The table lists 8 films that contain aluminium with their electron affinity, ionisation energy and band gap, calculated with HSE03 in the unnamed plane-wave code. Prior to these calculations, all structures had been relaxed with PBEsol.

```
crystal               crystal structure                     film  electron affinity (eV)  ionisation energy (eV)  band gap (eV)
Li2VAlO4(100)                         –   10 Å, V at the surface                    1.56                   4.206            2.7
ScAlGaN3(11-20)                    P3m1                    6.4 Å                    2.36                   5.150            2.8
TaAlO4(001)                        C2/m                   12.3 Å                    2.51                   7.769            5.3
AlBiO3(11-20)                       R-3                    5.0 Å                    2.90                   6.668            3.8
AlIn4As2P3(11-20)                   R3m                    4.2 Å                    3.47                   5.715            2.2
AlInP2(010)                      Pmc2_1                   13.8 Å                    3.74                   5.722            2.0
Li10V3Al5Co2O20(100)                  –  10 Å, Co at the surface                    3.87                   4.250            0.4
AlGa4P5(11-20)                      R3m                    7.7 Å                    4.08                   5.824            1.7
```

The largest band gap in the table is found for TaAlO4(001) (5.3 eV), the smallest for Li10V3Al5Co2O20(100) (0.4 eV). Crystals with a larger electron affinity mostly have a smaller band gap. An exception is TaAlO4(001): its electron affinity is larger than that of Li2VAlO4(100) (2.51 eV against 1.56 eV), yet its band gap is larger (5.3 eV against 2.7 eV).